Density and volume per atom for a set of crystals of space group Immm

The density and volume per atom of 19 crystals of space group Immm are listed below. They were computed with UPET, using PET-MAD-S 1.6.

| crystal | density (g/cm³) | volume per atom (Å³) |
|---|---|---|
| Sb2Te3 | 6.5 | 31.93 |
| ZnCd2Br4F2 | 4.4 | 27.41 |
| MgHg2TeSe2 | 8.0 | 24.65 |
| GaSb | 6.8 | 23.32 |
| Zr2HfSe6 | 6.6 | 23.25 |
| Zn3Tl | 8.8 | 18.92 |
| NaC | 1.6 | 17.86 |
| AuPd2 | 14.3 | 15.88 |
| AlW3 | 15.3 | 15.65 |
| Na3ClF2 | 2.5 | 15.56 |
| TiVGe2 | 6.7 | 15.15 |
| Pd2Mo | 11.5 | 14.82 |
| Hf3PbO8 | 9.4 | 12.88 |
| Ca2ZnF6 | 3.9 | 12.36 |
| Zr2NbN3 | 7.5 | 11.73 |
| ZrNb2N3 | 7.8 | 11.32 |
| Zr2HfO6 | 7.8 | 10.87 |
| SiGeSn2O8 | 6.3 | 10.27 |
| WSiGe2O8 | 7.1 | 9.48 |

For these crystals, the density and the volume per atom appear unrelated. The relation used here is simple. Density equals mean atomic mass over volume per atom. For u and Å³, a factor of 1.6605 converts the result to g/cm³. If only the 4 crystals that contain oxygen are counted, the mean volume per atom is 10.88 Å³. The other crystals give a mean of 18.65 Å³. The volume per atom is largest for Sb2Te3, with 31.93 Å³. It is smallest for WSiGe2O8, with 9.48 Å³.